Each of the 20 films with (110) faces in this table has its density of states near the Fermi level and maximum atomic spin moment from an LDA calculation run in SIESTA. All geometries had first been relaxed with PBE, a different method from the one used here.

```
crystal         crystal structure                     film  DOS within 0.2 eV of the Fermi level (states/eV per atom)  max. spin moment of an atom (μB)
MnCrTe2(110)               P4/mmm                    8.6 Å                                                      0.555                              4.46
Mn2RuSi(110)                F-43m                    4.1 Å                                                      0.923                              4.04
MnNi2Sn(110)              Heusler                    8.6 Å                                                      0.669                              3.99
MnFeNi2(110)               P4/mmm                    3.7 Å                                                      1.010                              3.90
FeHgPt2(110)               P4/mmm                    8.1 Å                                                      0.721                              3.21
FeNiPt2(110)               P4/mmm                    3.8 Å                                                      1.499                              3.20
Fe2CoPd(110)               P4/mmm                    3.9 Å                                                      0.889                              2.98
FeNi(110)                  P4/nmm                    7.0 Å                                                      1.132                              2.96
Fe2CoNi(110)               P4/mmm                    4.1 Å                                                      0.876                              2.90
Ti2CrN3(110)               I4/mmm                    6.3 Å                                                      0.300                              2.81
FeCoNi2B2(110)               Fmm2                    5.4 Å                                                      0.982                              2.69
AlFe2Sn(110)                    –   8 Å, Sn at the surface                                                      1.051                              2.19
AlFe(110)                       –   8 Å, Al at the surface                                                      1.085                              1.95
Mg7Ni2O9(110)                   –  14 Å, Ni at the surface                                                      0.377                              1.47
TiFe2Mo(110)               P4/mmm                    6.3 Å                                                      0.943                              1.11
CoNi3B2(110)                 Fmm2                    7.3 Å                                                      0.955                              0.91
Ni3Pt(110)                   C2/m                    8.8 Å                                                      1.716                              0.80
Ni5Pt(110)                   Pmmm                    8.4 Å                                                      1.828                              0.72
Ta2CoMo(110)              Heusler                    8.9 Å                                                      0.935                              0.62
Al2CoCu(110)               P4/mmm                    8.2 Å                                                      0.584                              0.01
```

Knowing the density of states near the Fermi level of a crystal here says little about its maximum atomic spin moment. A mean maximum atomic spin moment of 4.10 μB for the 4 crystals that contain manganese stands against 1.91 μB for all the others.